Band gaps of crystals of two elements

Below are band gaps for 12 crystals of two elements. These are calculated values, obtained with PBE0 in the unnamed code. The mean atomic mass is not a calculated result. It follows from the formula.

| crystal | structure | mean atomic mass (u) | band gap (eV) |
|---|---|---|---|
| ScAl3 | Cu3Au type | 31.48 | 0.0 |
| TiSe | NiAs type | 63.42 | 0.0 |
| RbAu | CsCl type | 141.22 | 0.9 |
| TiSi | zinc blende | 37.98 | 1.2 |
| CaSe | rock salt | 59.52 | 3.7 |
| Li2Te | antifluorite | 47.16 | 3.8 |
| CaS | rock salt | 36.07 | 4.1 |
| LaBr3 | P6_3/m | 94.66 | 5.4 |
| NaH | rock salt | 12.00 | 5.6 |
| CaO | rock salt | 28.04 | 6.0 |
| RbCl | rock salt | 60.46 | 7.0 |
| SrF2 | fluorite | 41.87 | 9.8 |

The band gap drops at each step down the group in the series CaO 6.0 eV, CaS 4.1 eV, CaSe 3.7 eV. No clear link between the band gap and the mean atomic mass is seen here.